# Results for crystals that contain cadmium: elastic constant C44 and volume per atom

For 14 crystals that contain cadmium, the elastic constant C44 and volume per atom were calculated with LDA using SIESTA. The results are collected in the following table.

```
crystal,structure,C44 (GPa),volume per atom (Å³)
MgCd2F6,P-3m1,58.0,11.62
ZnCd3S4,P-43m,30.2,22.29
LiCdN,half-Heusler,17.0,12.06
Cd2SeS,P-4m2,23.2,25.72
CdAgN,P-6m2,16.0,17.28
Cd3TeS2,P3m1,12.0,26.37
AlCd2AgSe4,I-42m,22.0,25.58
ZnCdO2,P3m1,18.2,13.38
HgCdSe2,P4/mmm,22.9,22.32
ZnCd2F6,P-3m1,54.8,11.64
ZnCd3Se4,P-43m,25.0,26.06
Mg2CdBi2,P-3m1,8.6,27.65
Cd2TeSe,R3m,12.4,30.24
Mg2Cd2TeSe3,P3m1,12.2,28.45
```

Across the table, the volume per atom tends to decrease as the elastic constant C44 increases, though not in every case. Not every pair follows the trend, however. ZnCd3Se4 has a higher elastic constant C44 than LiCdN, with 25.0 GPa compared with 17.0 GPa, but its volume per atom of 26.06 Å³ is larger than the 12.06 Å³ of LiCdN. Of the crystals in the table, Cd2TeSe has the largest volume per atom at 30.24 Å³, and MgCd2F6 the smallest at 11.62 Å³. The mean volume per atom is 28.35 Å³ for the 3 crystals that contain tellurium and 19.60 Å³ for all other crystals in the table.